# Crystals of space group Cm that contain germanium and their formation energy and mean nearest-neighbour distance

Each row of the table is one of 9 crystals of space group Cm that contain germanium. The columns give the formation energy and mean nearest-neighbour distance. These are results of MACE-MPA-0 calculations in MACE 0.3.16.

```
crystal	formation energy (eV/atom)	mean nearest-neighbour distance (Å)
HfAl4Si2GeO14	-2.940	1.73
Si7Ge5	0.015	2.39
CoNiGeS4	-0.299	2.23
CaSiGe2S5	-0.606	2.40
TaWSi2Ge2	-0.204	2.67
SiGe7	0.003	2.45
Pd2SiGe	-0.496	2.49
HfGa4Si2GeO14	-2.403	1.76
HfIn4Si2GeO14	-2.307	1.81
```

The highest formation energy in the table belongs to Si7Ge5, at 0.015 eV/atom. The lowest belongs to HfAl4Si2GeO14, at −2.940 eV/atom. The formation energy and the mean nearest-neighbour distance tend to rise together. There may be exceptions. The tendency does not hold for Si7Ge5 and Pd2SiGe. The formation energy of Si7Ge5 is 0.015 eV/atom, that of Pd2SiGe is −0.496 eV/atom. The mean nearest-neighbour distance of Si7Ge5 is 2.39 Å, that of Pd2SiGe is 2.49 Å, so it is smaller for Si7Ge5. The formation energy rises steadily in the series HfAl4Si2GeO14 −2.940 eV/atom, HfGa4Si2GeO14 −2.403 eV/atom, HfIn4Si2GeO14 −2.307 eV/atom. Here one element is replaced by heavier members of its group.